For 20 crystals that contain hafnium, the table gives the bulk modulus, shear modulus and mean nearest-neighbour distance as calculated with PET-OMat-S in UPET 0.3.1.

| crystal | structure | bulk modulus (GPa) | shear modulus (GPa) | mean nearest-neighbour distance (Å) |
|---|---|---|---|---|
| HfWO5 | Pmm2 | 171 | 43.26 | 1.91 |
| HfIn2WO7 | Cm | 104 | 29.30 | 2.00 |
| Hf3NbO8 | Amm2 | 170 | 64.76 | 2.07 |
| Hf2MoC3 | P6_3mc | 166 | 40.67 | 2.07 |
| Ba2HfTiO6 | Amm2 | 127 | 84.14 | 2.15 |
| HfWMoC2 | R3m | 229 | 122.98 | 2.16 |
| HfNb2N3 | P2/m | 267 | 96.42 | 2.21 |
| Hf2TiCN2 | P-3m1 | 245 | 163.72 | 2.23 |
| HfNb5B4 | P4/m | 227 | 152.24 | 2.23 |
| ZrHf3N2 | Amm2 | 183 | 96.73 | 2.24 |
| HfTa4NbC6 | Cmmm | 293 | 179.66 | 2.24 |
| Zr2Hf3CN4 | R3m | 242 | 144.41 | 2.28 |
| Hf6CoNi3Si6 | Cm | 166 | 84.57 | 2.45 |
| Hf2CoPd3Si4 | P-4m2 | 166 | 62.59 | 2.46 |
| HfTiSi4 | Amm2 | 128 | 88.53 | 2.54 |
| Zr2HfTaFe8 | P3m1 | 104 | 61.57 | 2.58 |
| Zr2Hf4Ni3Pt3Ge6 | Pmm2 | 139 | 67.41 | 2.60 |
| HfW5Si9 | Fmm2 | 201 | 117.11 | 2.60 |
| Zr2HfNi3 | Amm2 | 141 | 40.02 | 2.64 |
| Hf2V | P-3m1 | 110 | 41.06 | 2.82 |

Of all crystals in the table, HfTa4NbC6 has the highest shear modulus (179.66 GPa) and HfIn2WO7 the lowest (29.30 GPa). Crystals with a higher shear modulus mostly have a higher bulk modulus as well.

Compare HfTiSi4 with HfWO5: HfTiSi4 has the higher shear modulus, 88.53 GPa against 43.26 GPa, while its bulk modulus of 128 GPa is lower than the 171 GPa of HfWO5. Compare HfNb2N3 and ZrHf3N2: almost equal in shear modulus (96.42 GPa, 96.73 GPa), they part clearly in bulk modulus (267 GPa, 183 GPa).